Maximum gap near the Fermi level and maximum atomic spin moment of point defects in crystals that contain nitrogen

The table lists 9 point defects in crystals that contain nitrogen with their maximum gap near the Fermi level and maximum atomic spin moment. Every value comes from my HSEsol calculations in the unnamed plane-wave code. The structures themselves come from an earlier relaxation with PBE.

```
crystal	crystal structure	defect	max. gap near the Fermi level (eV)	max. spin moment of an atom (μB)
GaIn3N4	P-43m	In vacancy, cell of 31 atoms	0.31	0.549
ScIn2N3	Cmc2_1	Sc vacancy, cell of 23 atoms	0.69	0.655
GaInN2	R3m	In vacancy, cell of 27 atoms	0.87	0.655
Al3Ga2InN6	P1	Ga vacancy (site 2 of 2), cell of 35 atoms	1.35	0.520
ScGaN2	P-4m2	Ga vacancy, cell of 31 atoms	1.59	0.489
AlN	wurtzite	H interstitial, cell of 37 atoms	1.63	0.472
Ge3N4	P6_3/m	N vacancy (site 1 of 2), cell of 41 atoms	2.06	0.053
SiGeSnN4	Pm	Ga-doped, cell of 28 atoms	2.13	0.212
Al2GaN3	Cm	Hg-doped, cell of 36 atoms	2.64	0.262
```

If I take only the 4 crystals that contain indium, the maximum atomic spin moment averages 0.595 μB. The others average 0.298 μB. As far as I can see, maximum gap near the Fermi level tends to drop as maximum atomic spin moment rises in this set. Compare Hg-doped Al2GaN3 with the N vacancy in Ge3N4. The maximum atomic spin moment of Hg-doped Al2GaN3 is 0.262 μB, that of the N vacancy in Ge3N4 0.053 μB, but the maximum gap near the Fermi level of Hg-doped Al2GaN3, 2.64 eV, is larger than that of the N vacancy in Ge3N4, 2.06 eV.